## The band gaps of crystals that contain arsenic

The following table gives calculated values for 16 crystals that contain arsenic: the band gaps, obtained with HSE06@PBE in GPAW 26.7.0. All crystal structures had first been relaxed with PBE, and the calculations start from these. Unlike the other columns, the mean atomic mass comes from the formula alone and was not calculated.

| crystal | structure | mean atomic mass (u) | band gap (eV) |
|---|---|---|---|
| YAsO4 | I4_1/amd | 37.97 | 5.61 |
| Al5As2P3 | Imm2 | 37.77 | 2.15 |
| Al5GaAs3P3 | Pmm2 | 43.53 | 1.97 |
| Ga5AsP4 | R3m | 54.74 | 1.90 |
| Tl3AsS3 | R3m | 112.03 | 1.79 |
| K2NaAlAs2 | Ibam | 46.34 | 1.68 |
| CaBe2As2 | P-3m1 | 41.59 | 1.36 |
| Al2InAs3 | P3m1 | 65.59 | 1.33 |
| AlGa2As3 | I-4m2 | 65.20 | 1.32 |
| B2SbAs | R3m | 54.58 | 1.28 |
| K4ZnSbAs | R3m | 59.78 | 1.27 |
| Al2Ga3InAs6 | C2 | 68.96 | 1.18 |
| Al3GaSb2As2 | Fmm2 | 68.00 | 1.08 |
| Al4Sb3As | Amm2 | 68.52 | 1.00 |
| GaIn3AsP3 | Ima2 | 72.75 | 0.92 |
| InAgAsCl | I2_12_12_1 | 83.27 | 0.87 |

The largest band gap belongs to YAsO4, at 5.61 eV. The smallest band gap belongs to InAgAsCl, at 0.87 eV. On the whole, the band gap and the mean atomic mass move in opposite directions: where the band gap is larger, the mean atomic mass is mostly lower. Not every pair follows the tendency. Tl3AsS3 has the larger band gap (1.79 eV, compared with 1.27 eV for K4ZnSbAs), yet its mean atomic mass is higher (112.03 u, compared with 59.78 u). Ga5AsP4 and CaBe2As2 also go against the tendency. The band gap of Ga5AsP4 is larger, 1.90 eV compared with 1.36 eV, but its mean atomic mass is higher, with 54.74 u against 41.59 u for CaBe2As2.